Below are calculated values of Poisson's ratio, mean nearest-neighbour distance and elastic constant C33 for 11 crystals of space group P3m1 that contain sulfur. The calculations used r2SCAN+rVV10 in the unnamed code.

```
crystal     Poisson's ratio  mean nearest-neighbour distance (Å)  C33 (GPa)
CdSn2Se2S              0.32                                2.868      77.83
ScInGe2S5              0.31                                2.526      24.29
Sn3TeSeS               0.30                                2.919      39.00
InGe2SbS5              0.29                                2.579      32.02
In4TeSe2S              0.27                                2.666      32.03
GaIn3Se3S              0.26                                2.570      32.94
Pb3TeSeS               0.26                                3.058      74.14
GeSeS                  0.26                                2.470      31.14
Al4TeSe2S              0.25                                2.471      31.74
Hf2SeS3                0.21                                2.563      36.47
Mo4Te3Se4S             0.21                                2.562      46.70
```

Of all entries, Pb3TeSeS shows the largest mean nearest-neighbour distance (3.058 Å). The smallest mean nearest-neighbour distance belongs to GeSeS (2.470 Å). A higher elastic constant C33 usually goes with a larger mean nearest-neighbour distance here. This is a tendency, not a strict rule. Compare Mo4Te3Se4S with In4TeSe2S. The elastic constant C33 of Mo4Te3Se4S is higher, at 46.70 GPa versus 32.03 GPa. Its mean nearest-neighbour distance, at 2.562 Å versus 2.666 Å, is smaller all the same.